We calculate the volume per atom, density and effective hole mass of 6 crystals that contain magnesium. We use r2SCAN+D4 and run the calculations in the unnamed plane-wave code. The table below shows the results.

```
crystal             volume per atom (Å³)  density (g/cm³)  hole mass (mₑ)
MgO (wurtzite)                      11.7             2.86            1.08
Mg2GaAgS4 (I-42m)                   21.8             3.37            1.96
Mg2InAgS4 (I-42m)                   23.3             3.55            0.64
Mg2ZnO3 (P-3m1)                      9.4             4.79            1.11
MgZn4CdSe6 (P3m1)                   24.0             5.03            0.45
Mg2CdHg2Te5 (C222)                  34.3             5.81            0.23
```

The effective hole mass of Mg2GaAgS4 is 1.96 mₑ. This is the largest value here. The smallest value belongs to Mg2CdHg2Te5, at 0.23 mₑ. The effective hole mass and the volume per atom tend to move in opposite directions. A larger effective hole mass usually goes with a smaller volume per atom. An exception is Mg2GaAgS4 against MgO. Its effective hole mass is larger (1.96 mₑ against 1.08 mₑ), yet its volume per atom is larger (21.8 Å³ against 11.7 Å³).